The table below holds maximum atomic spin moment, change in volume per atom and distance to the site's neighbours for 9 point defects in crystals that contain chlorine. All values were calculated with PBE+D3(BJ) using the unnamed plane-wave code.

| crystal | crystal structure | defect | max. spin moment of an atom (μB) | change in volume (%) | mean distance to neighbours (Å) |
|---|---|---|---|---|---|
| HfNCl | R-3m | 25% O, +1.6% biaxial strain in the (0001) plane | 0.352 | -5.690 | 2.43 |
| VBrCl | Cm | Se-doped, cell of 36 atoms | 2.339 | -0.618 | 2.47 |
| ZrPCl | P3m1 | O-doped, +2.4% biaxial strain in the (0001) plane, cell of 27 atoms | 0.089 | -0.873 | 2.12 |
| CaCl2 | R-3m | Se-doped, cell of 48 atoms | 0.607 | -0.404 | 3.02 |
| ScCl3 | R-3 | S-doped, +1.5% biaxial strain in the (0001) plane, cell of 32 atoms | 0.590 | -0.239 | 2.55 |
| CdCl2 | P-4m2 | In-doped, cell of 24 atoms | 0.218 | 1.184 | 2.62 |
| TiCl3 | R-3 | 12.5% Cd | 0.755 | 3.396 | 2.61 |
| SbI3Cl8 | P-1 | O-doped, cell of 36 atoms | 0.332 | -1.469 | 1.85 |
| MgZnCl4 | C2/m | Bi-doped, +1.6% biaxial strain in the (100) plane, cell of 36 atoms | 0.291 | 1.310 | 2.85 |

Range of maximum atomic spin moment: from 0.089 μB for O-doped ZrPCl to 2.339 μB for Se-doped VBrCl. Checked maximum atomic spin moment against distance to the site's neighbours: no clear connection in these data.